The following table contains 7 crystals of space group P4/nmm that contain fluorine. For each, the maximum zone-centre phonon frequency without LO shift and lattice parameter a were computed with r2SCAN in the unnamed plane-wave code.

```
crystal,"max. phonon at Γ, no LO shift (cm⁻¹)",a (Å)
SrCuSeF,305.1,4.0502
PbClF,293.2,4.1076
PbIF,273.2,4.2169
SrCuTeF,271.0,4.2401
BaAgSeF,267.6,4.3545
BaIF,247.9,4.6711
BaCdBiF,213.6,4.6827
```

Ordering the table by lattice parameter a yields the sequence obtained by maximum zone-centre phonon frequency without LO shift, read backwards, with no crystal out of place. Of the crystals in the table, SrCuSeF has the highest maximum zone-centre phonon frequency without LO shift at 305.1 cm⁻¹, and BaCdBiF the lowest at 213.6 cm⁻¹. Averaged over the 3 crystals that contain barium, the maximum zone-centre phonon frequency without LO shift is 243.0 cm⁻¹. For the others, the average is 285.6 cm⁻¹.